The following data cover 8 crystals that contain magnesium. Their volume per atom and density were calculated with PBEsol+D3(BJ), using GPAW. Unlike the other values, the mean atomic mass is fixed by the formula and was not calculated.

```
crystal  structure  volume per atom (Å³)  density (g/cm³)  mean atomic mass (u)
MgO      rock salt                  9.15             3.66                    20
MgB2        P6/mmm                  9.23             2.75                    15
MgO2          R-3m                  9.86             3.16                    19
MgS      rock salt                 16.74             2.80                    28
MgS3          Pmm2                 17.40             2.88                    30
MgCdS2      P4/mmm                 18.08             4.61                    50
MgSe     rock salt                 19.41             4.42                    52
MgS       wurtzite                 21.96             2.13                    28
```

There is a general tendency for a larger volume per atom to be accompanied by a higher mean atomic mass. MgS (wurtzite) is an exception: its volume per atom is larger than that of MgCdS2 (21.96 Å³ against 18.08 Å³), yet its mean atomic mass is lower (28 u against 50 u). In the series MgO 9.15 Å³, MgS (rock salt) 16.74 Å³, MgSe 19.41 Å³, the volume per atom rises at each step down the group.